The mean nearest-neighbour distance and lattice parameter b in this table belong to 8 crystals of space group Aem2 and result from calculations with PBEsol in SIESTA 5.4.2. The column with the mean atomic mass follows from the formula and does not depend on the calculations.

\begin{tabular}{lrrr}
\hline
crystal & mean atomic mass (u) & mean nearest-neighbour distance (Å) & b (Å) \\
\hline
Hg4Te2SeS & 146 & 2.6654 & 8.9111 \\
MgZnCdHgTe4 & 114 & 2.7168 & 9.0771 \\
In2CuAgSe4 & 90 & 2.4814 & 8.3912 \\
CdGeAs2 & 84 & 2.4894 & 8.4112 \\
GaCuTeS & 73 & 2.3791 & 7.9863 \\
GaCd2AuO4 & 69 & 2.0069 & 6.8227 \\
Ga2HgS4 & 67 & 2.3172 & 7.5751 \\
GaCd2AgO4 & 58 & 2.0020 & 6.8503 \\
\hline
\end{tabular}

- Sort the table by lattice parameter b, and the mean nearest-neighbour distance mostly increases along with it.
- The tendency breaks for GaCd2AgO4 and GaCd2AuO4. With 6.8503 Å against 6.8227 Å, the lattice parameter b of GaCd2AgO4 is larger, yet its mean nearest-neighbour distance (2.0020 Å) is smaller than that of GaCd2AuO4 (2.0069 Å).
- Averaged over the 4 crystals that contain gallium, the lattice parameter b comes to 7.3086 Å. The other crystals give a mean of 8.6976 Å.